The following table holds calculated values of the transverse speed of sound and shear modulus for 13 crystals that contain titanium. The calculations were done with PBEsol in the unnamed plane-wave code.

| crystal | transverse speed of sound (km/s) | shear modulus (GPa) |
|---|---|---|
| TiV2Si6 (C222) | 5.70 | 148 |
| Ti2NbVN4 (Cmmm) | 5.33 | 185 |
| Mg2TiO4 (spinel) | 4.77 | 82 |
| ZrHfTi2N4 (P4/mmm) | 4.68 | 181 |
| TiAl6W (P4/mmm) | 4.24 | 97 |
| TiVO4 (Pmn2_1) | 3.73 | 58 |
| Ti2CoNi2Si4 (P3m1) | 3.73 | 72 |
| ZrTiGe (P-62m) | 3.55 | 84 |
| TiTaCN (P-6m2) | 3.45 | 119 |
| TiAlCuAg (P4mm) | 2.74 | 52 |
| TiAl2Pt (P3m1) | 2.59 | 53 |
| TiTaW2 (Cmm2) | 2.22 | 76 |
| TiIrSi2 (Pmmm) | 1.98 | 36 |

A tendency can be seen for the transverse speed of sound to be higher where the shear modulus is higher. Against this tendency, TiTaCN has a higher shear modulus than Mg2TiO4 (119 GPa against 82 GPa) and still a lower transverse speed of sound (3.45 km/s against 4.77 km/s).